## Crystals of space group Immm: Young's modulus, minimum optical phonon frequency and minimum direct gap

For 13 crystals of space group Immm, the table gives the Young's modulus, minimum optical phonon frequency and minimum direct gap obtained from r2SCAN calculations in the unnamed plane-wave code.

```json
[
  {"crystal": "KAg2Cl3", "Young's modulus (GPa)": 23.3, "min. optical phonon at Γ (cm⁻¹)": -49, "minimum direct gap (eV)": 2.252},
  {"crystal": "Na3Ag2Cl5", "Young's modulus (GPa)": 36.9, "min. optical phonon at Γ (cm⁻¹)": 40, "minimum direct gap (eV)": 2.751},
  {"crystal": "Mg2SnSe3", "Young's modulus (GPa)": 86.2, "min. optical phonon at Γ (cm⁻¹)": 63, "minimum direct gap (eV)": 1.232},
  {"crystal": "Mg2SnS3", "Young's modulus (GPa)": 98.2, "min. optical phonon at Γ (cm⁻¹)": 67, "minimum direct gap (eV)": 1.343},
  {"crystal": "Li2NiO2", "Young's modulus (GPa)": 147.8, "min. optical phonon at Γ (cm⁻¹)": 282, "minimum direct gap (eV)": 1.690},
  {"crystal": "Hf2GeSnO8", "Young's modulus (GPa)": 280.3, "min. optical phonon at Γ (cm⁻¹)": 56, "minimum direct gap (eV)": 2.690},
  {"crystal": "Hf3TiO8", "Young's modulus (GPa)": 281.6, "min. optical phonon at Γ (cm⁻¹)": 61, "minimum direct gap (eV)": 3.039},
  {"crystal": "ZrTiGe2O8", "Young's modulus (GPa)": 309.9, "min. optical phonon at Γ (cm⁻¹)": 73, "minimum direct gap (eV)": 1.937},
  {"crystal": "Sc2InN3", "Young's modulus (GPa)": 327.2, "min. optical phonon at Γ (cm⁻¹)": 141, "minimum direct gap (eV)": 2.082},
  {"crystal": "SiGe2SnO8", "Young's modulus (GPa)": 331.1, "min. optical phonon at Γ (cm⁻¹)": 30, "minimum direct gap (eV)": 2.883},
  {"crystal": "Lu2YN3", "Young's modulus (GPa)": 342.4, "min. optical phonon at Γ (cm⁻¹)": 111, "minimum direct gap (eV)": 0.920},
  {"crystal": "YSc2N3", "Young's modulus (GPa)": 351.5, "min. optical phonon at Γ (cm⁻¹)": 144, "minimum direct gap (eV)": 0.931},
  {"crystal": "Si3SnO8", "Young's modulus (GPa)": 405.6, "min. optical phonon at Γ (cm⁻¹)": -48, "minimum direct gap (eV)": 4.563}
]
```

The Young's modulus ranges from 23.3 GPa for KAg2Cl3 to 405.6 GPa for Si3SnO8. No clear link between the Young's modulus and the minimum optical phonon frequency appears among these crystals. On average, the Young's modulus is 340.4 GPa for the 3 crystals that contain nitrogen and 200.1 GPa for the rest.

Where the table lists a negative phonon frequency, this should be read as an imaginary frequency. It follows that the structure is not stable in this particular form.